## Crystals of three elements: shear modulus and formation energy

This section collects shear modulus and formation energy for 7 crystals of three elements. The values are results of PET-MAD-S 1.6+D3(BJ) calculations carried out with UPET. The mean atomic mass requires no calculation of the crystal. It is obtained from the formula alone.

```
crystal	shear modulus (GPa)	formation energy (eV/atom)	mean atomic mass (u)
Si4SnC5 (R3m)	149.74	-0.0242	29
BiSbTe3 (R3m)	16.02	-0.2197	143
PdPtTe4 (P2_1/c)	12.80	-0.2804	135
AlGa4As5 (I-4)	40.92	-0.4719	68
Cd2TeSe (P-4m2)	13.48	-0.6291	108
Si3Ge3N8 (C2)	133.11	-0.7355	30
Sc2InN3 (Immm)	132.32	-1.5300	41
```

In this table, the formation energy and the mean atomic mass show no clear relation to each other. Among these crystals, Si4SnC5 has the highest formation energy (-0.0242 eV/atom), while Sc2InN3 has the lowest (-1.5300 eV/atom).